### Calculated maximum atomic spin moment and gap between filled and empty levels across point defects in crystals that contain sulfur

Here are 10 point defects in crystals that contain sulfur with their maximum atomic spin moment and gap between filled and empty levels. None of these numbers were measured. They come from PBEsol calculations run in CP2K. Before these calculations, the structures had been relaxed with r2SCAN.

```
crystal      crystal structure                                      defect  max. spin moment of an atom (μB)  gap between filled and empty levels (eV)
Mg2ZnCdS2O2                 Pm                                     12.5% N                             0.765                                     0.213
CuInS2                   I-42d                  Cr-doped, cell of 40 atoms                             4.410                                     0.000
Cd2HgS3                   P3m1  Cd vacancy (site 2 of 2), cell of 23 atoms                             0.000                                     0.000
Cu2ZnSnS4                  I-4                  Fe-doped, cell of 32 atoms                             0.000                                     0.150
HgS                zinc blende                  Pd-doped, cell of 32 atoms                             0.000                                     0.000
Mg2AlAgS4                I-42m                  Na-doped, cell of 40 atoms                             0.087                                     0.000
Cu2AgPS4                Pmn2_1                  Pb-doped, cell of 32 atoms                             0.275                                     0.069
Na2SO4                    Fddd                  Pt-doped, cell of 28 atoms                             0.797                                     0.918
ZnS                     P6_3mc                  Cr-doped, cell of 36 atoms                             3.966                                     0.000
ZrPtSe2S2                    –                              8.33% I, sheet                             0.362                                     0.157
```

The gap between filled and empty levels and the maximum atomic spin moment vary here without a clear connection.